For 8 films that contain arsenic, the minimum direct gap and ionisation energy were calculated with HSE06@PBE using GPAW, and the values are given below. The crystal structures had been relaxed with r2SCAN before these calculations were made.

```
crystal	crystal structure	film	minimum direct gap (eV)	ionisation energy (eV)
YAsO4(110)	I4_1/amd	5.0 Å	5.50	8.9
PbSbAsO6(11-20)	P312	10.4 Å	4.04	8.2
AlAs(10-10)	wurtzite	10.5 Å	2.41	5.7
AlGa4As4P(100)	Imm2	4.0 Å	2.41	5.8
AlGa2As3(11-20)	P3m1	10.0 Å	1.85	5.5
Ga5As2P3(100)	C2	13.1 Å	1.77	5.1
AlIn2SbAs2(010)	Imm2	8.6 Å	1.26	5.0
Al4SbAs3(010)	Cm	6.2 Å	0.88	5.6
```

- The smallest minimum direct gap was calculated for Al4SbAs3(010) and the largest for YAsO4(110), with values of 0.88 eV and 5.50 eV respectively.
- A tendency is seen for the minimum direct gap to rise with the ionisation energy: a higher ionisation energy mostly goes with a larger minimum direct gap.
- One exception is given by Al4SbAs3(010), whose ionisation energy (5.6 eV) is higher than that of Ga5As2P3(100) (5.1 eV) while its minimum direct gap (0.88 eV) is smaller than that of Ga5As2P3(100) (1.77 eV).
- The mean minimum direct gap is 1.76 eV for the 5 crystals that contain aluminium and 3.77 eV for all others.